# Single layers that contain tellurium: calculated mean nearest-neighbour distance and energy above the bulk

Calculations with PET-MAD-S 1.6+D3(BJ) in UPET provided the mean nearest-neighbour distance and energy above the bulk of 9 single layers that contain tellurium, which are listed in the table below.

| crystal | mean nearest-neighbour distance (Å) | energy above the bulk (J/m²) |
|---|---|---|
| Ga2TeSe | 2.50 | 0.30 |
| Al2TeSe | 2.55 | 0.25 |
| AlGaTe2 | 2.57 | 0.25 |
| In2TeSe | 2.71 | 0.28 |
| BiSb3Te2Se4 | 2.83 | 0.34 |
| HgPbTe2 | 2.89 | 0.27 |
| Bi4Te2Se3S | 2.92 | 0.33 |
| InBiSb4Te9 | 2.99 | 0.35 |
| Bi2Te2Se | 3.05 | 0.34 |

Averaged over the 4 crystals that contain bismuth, the energy above the bulk is 0.34 J/m². For the remaining crystals the mean is 0.27 J/m². A crystal with a larger mean nearest-neighbour distance usually also has a higher energy above the bulk, with some exceptions. The trend does not hold for AlGaTe2 and Ga2TeSe. Although the mean nearest-neighbour distance of AlGaTe2 is larger, at 2.57 Å compared with 2.50 Å, its energy above the bulk is lower: 0.25 J/m² against 0.30 J/m².